### Elastic constant C33, shear modulus and Poisson's ratio across crystals that contain gold

For 13 crystals that contain gold, the elastic constant C33, shear modulus and Poisson's ratio were calculated with MACE-MPA-0 using MACE, and the results are collected below. Unlike the other columns, the mean atomic mass is not computed but simply read off from the formula.

```json
[
  {"crystal": "Au2PbO4", "structure": "I4_1/a", "C33 (GPa)": 171.4, "mean atomic mass (u)": 95.0, "shear modulus (GPa)": 33, "Poisson's ratio": 0.2871},
  {"crystal": "LaAl7Au3", "structure": "R-3c", "C33 (GPa)": 229.7, "mean atomic mass (u)": 83.5, "shear modulus (GPa)": 53, "Poisson's ratio": 0.2899},
  {"crystal": "InAuO2", "structure": "R-3m", "C33 (GPa)": 249.9, "mean atomic mass (u)": 85.9, "shear modulus (GPa)": 37, "Poisson's ratio": 0.3448},
  {"crystal": "ScAuS2", "structure": "R-3m", "C33 (GPa)": 275.2, "mean atomic mass (u)": 76.5, "shear modulus (GPa)": 25, "Poisson's ratio": 0.3470},
  {"crystal": "InCu3Au3Sn5", "structure": "P3m1", "C33 (GPa)": 110.6, "mean atomic mass (u)": 124.2, "shear modulus (GPa)": 18, "Poisson's ratio": 0.3834},
  {"crystal": "NbAu", "structure": "P4/nmm", "C33 (GPa)": 137.9, "mean atomic mass (u)": 144.9, "shear modulus (GPa)": 35, "Poisson's ratio": 0.3841},
  {"crystal": "GaAuSe2", "structure": "R3m", "C33 (GPa)": 33.0, "mean atomic mass (u)": 106.2, "shear modulus (GPa)": 8, "Poisson's ratio": 0.3860},
  {"crystal": "In5Au2Sb7", "structure": "R3m", "C33 (GPa)": 64.4, "mean atomic mass (u)": 130.0, "shear modulus (GPa)": 9, "Poisson's ratio": 0.4046},
  {"crystal": "In2Ni3Au", "structure": "I4mm", "C33 (GPa)": 150.4, "mean atomic mass (u)": 100.4, "shear modulus (GPa)": 19, "Poisson's ratio": 0.4065},
  {"crystal": "Ni4Ag2Au3Sn3", "structure": "P-3m1", "C33 (GPa)": 116.8, "mean atomic mass (u)": 116.5, "shear modulus (GPa)": 17, "Poisson's ratio": 0.4280},
  {"crystal": "InAuSe2", "structure": "P3m1", "C33 (GPa)": 27.6, "mean atomic mass (u)": 117.4, "shear modulus (GPa)": 4, "Poisson's ratio": 0.4283},
  {"crystal": "In2Au2SnSb", "structure": "P-4m2", "C33 (GPa)": 86.7, "mean atomic mass (u)": 144.0, "shear modulus (GPa)": 9, "Poisson's ratio": 0.4321},
  {"crystal": "InAuSn", "structure": "I4/mmm", "C33 (GPa)": 83.2, "mean atomic mass (u)": 143.5, "shear modulus (GPa)": 6, "Poisson's ratio": 0.4477}
]
```

As a rule, the Poisson's ratio goes down as the shear modulus goes up, though not in every case. Ni4Ag2Au3Sn3 and GaAuSe2 go against this: Ni4Ag2Au3Sn3 has a shear modulus of 17 GPa and GaAuSe2 one of 8 GPa, but the Poisson's ratio is 0.4280 for Ni4Ag2Au3Sn3 and 0.3860 for GaAuSe2, so that of Ni4Ag2Au3Sn3 is higher. Looking at the Poisson's ratio, Au2PbO4 is at the low end of the table with 0.2871 and InAuSn at the high end with 0.4477.